## Results for point defects in crystals that contain palladium: density of states near the Fermi level and maximum atomic spin moment

This table holds density of states near the Fermi level and maximum atomic spin moment of 7 point defects in crystals that contain palladium, each computed with WC using SIESTA. Relaxation was done separately, with PBEsol, ahead of these calculations.

\begin{tabular}{lrrrr}
\hline
crystal & crystal structure & defect & DOS within 0.4 eV of the Fermi level (states/eV per atom) & max. spin moment of an atom (μB) \\
\hline
Co5Pd & Cm & Co vacancy (site 4 of 5), cell of 35 atoms & 0.972 & 1.8 \\
Ni2Pd & CdI2 type & 11.1\% Co & 1.419 & 2.0 \\
FeCoNiPd & Pmmm & 25\% Cu & 0.746 & 3.0 \\
AlFeCu3Pd3 & P-4m2 & 16.7\% Ga & 0.612 & 3.2 \\
MnFePdSi & F-43m & 25\% Pt & 0.447 & 3.3 \\
MnPd2 & Pnma & Co-doped, cell of 24 atoms & 0.673 & 4.0 \\
MnPd & CsCl type & Pt-doped, cell of 32 atoms & 0.616 & 4.0 \\
\hline
\end{tabular}

The density of states near the Fermi level tends to fall as the maximum atomic spin moment rises, with some exceptions. Not every pair follows this. For Co-doped MnPd2 the maximum atomic spin moment is 4.0 μB, for AlFeCu3Pd3 with 16.7% Ga it is 3.2 μB, yet the density of states near the Fermi level of Co-doped MnPd2, at 0.673 states/eV per atom, is higher than the 0.612 states/eV per atom of AlFeCu3Pd3 with 16.7% Ga. The density of states near the Fermi level is highest for Ni2Pd with 11.1% Co and lowest for MnFePdSi with 25% Pt, at 1.419 states/eV per atom and 0.447 states/eV per atom.